# Germanium vacancies: defect formation energy and maximum shift of a host atom

The table lists the defect formation energy and maximum shift of a host atom of 8 germanium vacancies, calculated with r2SCAN in VASP.

```
crystal    crystal structure                                                defect  defect formation energy (eV)  max. shift of a host atom (Å)
Si5GeSn2                Cmm2                          Ge vacancy, cell of 31 atoms                          2.42                            0.5
SiGe5N8                   Pm            Ge vacancy (site 1 of 5), cell of 27 atoms                          9.01                            0.3
TiSiGe                  Fdd2                          Ge vacancy, cell of 35 atoms                          2.05                            0.1
ZnGeP2                 I-42d                          Ge vacancy, cell of 31 atoms                          4.55                            0.1
Si7Ge3Sn2               P3m1            Ge vacancy (site 1 of 3), cell of 35 atoms                          3.42                            0.6
SiGeSn                  P3m1  Ge vacancy (next to 1 Ge and 3 Sn), cell of 23 atoms                          1.83                            0.2
Ge3C                   P-6m2            Ge vacancy (site 3 of 3), cell of 31 atoms                          0.32                            0.5
SiGe                    Imm2  Ge vacancy (next to 2 Ge and 2 Si), cell of 31 atoms                          3.12                            0.3
```

No clear relation between maximum shift of a host atom and defect formation energy is apparent in this set.

The defect energies refer to neutral defects, with atoms exchanged with the pure elements.